Using CP2K, the work function and net spin moment per atom were calculated at the PBE level for 17 films that contain chromium, and the values are summarised in the following table. The crystal structures used in these calculations had previously been relaxed with PBEsol.

<table>
<tr><th>crystal</th><th>crystal structure</th><th>film</th><th>work function (eV)</th><th>net moment per atom (μB)</th></tr>
<tr><td>Cr3S4(001)</td><td>C2/m</td><td>10.4 Å</td><td>4.834</td><td>1.15</td></tr>
<tr><td>NaCrSe2(11-20)</td><td>R-3m</td><td>3.7 Å</td><td>4.079</td><td>0.75</td></tr>
<tr><td>Nb2CrFe(110)</td><td>P4/mmm</td><td>8.6 Å</td><td>4.351</td><td>0.40</td></tr>
<tr><td>CrCuS2(11-20)</td><td>R3m</td><td>6.9 Å</td><td>4.672</td><td>0.75</td></tr>
<tr><td>LiCrPBr(11-20)</td><td>P3m1</td><td>3.5 Å</td><td>4.823</td><td>0.75</td></tr>
<tr><td>TaCrO4(010)</td><td>Cmmm</td><td>13.1 Å</td><td>5.219</td><td>0.50</td></tr>
<tr><td>CrSb2(001)</td><td>Pnnm</td><td>7.8 Å</td><td>4.154</td><td>1.08</td></tr>
<tr><td>TiCrSb2(11-20)</td><td>P-3m1</td><td>8.1 Å</td><td>4.281</td><td>0.76</td></tr>
<tr><td>CrSe(11-20)</td><td>NiAs type</td><td>3.7 Å</td><td>4.008</td><td>1.66</td></tr>
<tr><td>CrCdTe2(010)</td><td>R3m</td><td>8.9 Å</td><td>4.591</td><td>0.98</td></tr>
<tr><td>CrTe(11-20)</td><td>NiAs type</td><td>6.0 Å</td><td>4.061</td><td>1.94</td></tr>
<tr><td>CrSb(11-20)</td><td>NiAs type</td><td>3.9 Å</td><td>5.047</td><td>1.50</td></tr>
<tr><td>Cr3Te4(110)</td><td>C2/m</td><td>11.2 Å</td><td>4.653</td><td>1.43</td></tr>
<tr><td>TiCrN2(110)</td><td>P4/mmm</td><td>6.2 Å</td><td>3.340</td><td>0.72</td></tr>
<tr><td>CrO2(100)</td><td>–</td><td>9 Å, O at the surface</td><td>6.108</td><td>0.67</td></tr>
<tr><td>CrPtSb2(10-10)</td><td>P-3m1</td><td>3.6 Å</td><td>4.744</td><td>1.05</td></tr>
<tr><td>Cr2AlAs(100)</td><td>P2_1</td><td>4.7 Å</td><td>4.158</td><td>0.00</td></tr>
</table>

The largest work function in the table is that of CrO2(100) (6.108 eV), and the smallest is that of TiCrN2(110) (3.340 eV). We find no evident correlation between the net spin moment per atom and the work function across these crystals.